The table lists 10 films with (001) faces. For each crystal it gives the electron affinity, band gap and mean nearest-neighbour distance. All values were calculated with r2SCAN in VASP.

| crystal | crystal structure | film | electron affinity (eV) | band gap (eV) | mean nearest-neighbour distance (Å) |
|---|---|---|---|---|---|
| SiN2(001) | Pa-3 | 6.7 Å | 2.3 | 3.73 | 1.5980 |
| BiPO4(001) | Cmcm | 14.4 Å | 3.1 | 4.40 | 1.6686 |
| BaO2(001) | I4/mmm | 16.9 Å | 1.8 | 2.81 | 1.8872 |
| Sc2AlN3(001) | C2/m | 5.9 Å | 1.4 | 2.00 | 1.9520 |
| HfO2(001) | Pnma | 13.0 Å | 3.9 | 4.20 | 2.0598 |
| YSc4N5(001) | I4/m | 6.8 Å | 2.9 | 0.63 | 2.2212 |
| BaMoS4(001) | I4_1/a | 8.1 Å | 4.4 | 1.63 | 2.3464 |
| RuSe2(001) | Pa-3 | 12.0 Å | 4.4 | 0.77 | 2.4248 |
| SnS2(001) | Fd-3m | 10.5 Å | 5.0 | 1.23 | 2.5251 |
| KHgSe(001) | C2/m | 7.2 Å | 2.3 | 1.17 | 2.9398 |

Of all crystals here, KHgSe(001) has the largest mean nearest-neighbour distance. Its value is 2.9398 Å. The smallest mean nearest-neighbour distance is that of SiN2(001), at 1.5980 Å. The band gap mostly falls as the mean nearest-neighbour distance grows. A few crystals may break this pattern. Compare SnS2(001) with YSc4N5(001). The mean nearest-neighbour distance is larger for SnS2(001), at 2.5251 Å against 2.2212 Å. The band gap of SnS2(001), 1.23 eV, is nevertheless larger than that of YSc4N5(001), 0.63 eV.